# Computed elastic constant C44, minimum optical phonon frequency, mean nearest-neighbour distance and elastic constant C12 across crystals that contain copper

The table below lists the elastic constant C44, minimum optical phonon frequency, mean nearest-neighbour distance and elastic constant C12 of 8 crystals that contain copper, calculated with SevenNet-l3i5 in SevenNet 0.13.0.

```
crystal                    C44 (GPa)  min. optical phonon at Γ (cm⁻¹)  mean nearest-neighbour distance (Å)  C12 (GPa)
Al3NiCu (P3m1)                  40.8                            147.8                                2.442      101.0
MgAl4CuO8 (F-43m)              101.0                            146.8                                1.938      167.4
FeCu2MoSb2 (P4mm)                8.5                             67.1                                2.675      124.3
LiZr4CuS8 (F-43m)               21.5                             60.9                                2.410       64.4
Cu3Ag2 (R-3m)                   26.2                             44.7                                2.614      100.4
Cu5AuSn6 (P-3m1)                28.3                             36.4                                2.643       70.5
ScGa3Cu4O8 (P-3m1)              27.2                             30.7                                1.905       84.4
CaCuH3 (cubic perovskite)       39.1                           -121.5                                1.947       58.3
```

Minimum optical phonon frequency and elastic constant C12 tend to rise together here, with some exceptions. One exception: LiZr4CuS8 has the higher minimum optical phonon frequency (60.9 cm⁻¹ against 30.7 cm⁻¹ for ScGa3Cu4O8), yet its elastic constant C12 (64.4 GPa) is lower than that of ScGa3Cu4O8 (84.4 GPa). With a minimum optical phonon frequency of 147.8 cm⁻¹ for Al3NiCu and 146.8 cm⁻¹ for MgAl4CuO8, the two are close in minimum optical phonon frequency. Their elastic constants C12, 101.0 GPa and 167.4 GPa, are not. At the top of the elastic constant C12 range sits MgAl4CuO8 with 167.4 GPa. At the bottom is CaCuH3 with 58.3 GPa. In the table below, a negative phonon frequency stands for an imaginary one, and its presence indicates that the structure is unstable as given.